Consider the following 11 crystals of four elements. Their maximum atomic spin moments were calculated using SIESTA at the PBE level, and the results are given in the table. Before these calculations were made, each structure was relaxed using PBEsol. The mean atomic mass is simply worked out from the formula, and so stands apart from the calculated values.

```
crystal      structure  mean atomic mass (u)  max. spin moment of an atom (μB)
TiV2RuO8            Cm                  31.6                               0.3
VCuAsO6             Cc                  31.7                               0.6
ZrCrCN              Cm                  42.3                               2.0
Ti2Nb3CrN6        P3m1                  42.5                               2.2
ZrHfMo2O8         C222                  49.1                               1.4
Na2Ta3MnO8         R3m                  55.1                               4.2
Mn2FeCoNi12     I4/mmm                  58.1                               3.3
NiSnBi2O6           R3                  69.1                               1.6
CsCuBrCl2         Cmcm                  69.5                               0.0
La2Zn2CoNi7      P-6m2                  73.2                               1.1
Ca3MnReSe7        I4mm                  76.2                               3.8
```

At one end of the range of maximum atomic spin moments stands Na2Ta3MnO8, with 4.2 μB. At the other end is CsCuBrCl2, with 0.0 μB. Setting the mean atomic mass against the maximum atomic spin moment, we find no consistent pattern in these crystals. Of the crystals listed, 3 contain manganese. Their mean maximum atomic spin moment is 3.8 μB, against 1.2 μB for the others.